Crystals of space group Cm that contain oxygen: band gap, formation energy, mean nearest-neighbour distance and density

Below are r2SCAN results for 9 crystals of space group Cm that contain oxygen. The calculations were run in VASP 6.6.1 and give the band gap, formation energy, mean nearest-neighbour distance and density of each crystal.

```
crystal	band gap (eV)	formation energy (eV/atom)	mean nearest-neighbour distance (Å)	density (g/cm³)
Lu2SiGeO7	4.878	-3.175	1.7718	6.47
LaLu5Al2O12	4.600	-3.725	1.9766	8.12
Mg2TiSiO6	3.943	-3.107	1.7747	3.39
LaYO3	3.897	-3.805	2.3017	6.02
KPTeH2O3	3.542	-1.501	1.5545	3.12
Zr2SnPb3O9	3.502	-2.390	2.1155	8.18
Mg5CdO6	2.678	-2.614	1.9802	3.65
Si2Sn2SO7	1.546	-1.962	1.7311	4.75
Al4B2O	0.000	-0.391	1.8717	2.28
```

In this table, the formation energy mostly falls as the band gap rises. A few crystals may depart from this. An example against the trend is Lu2SiGeO7. Its band gap of 4.878 eV exceeds the 3.897 eV of LaYO3. Its formation energy of -3.175 eV/atom is nonetheless higher than that of LaYO3, which is -3.805 eV/atom. The band gap of Lu2SiGeO7 is the largest in this set, at 4.878 eV. At the other end, Al4B2O has a band gap of 0.000 eV.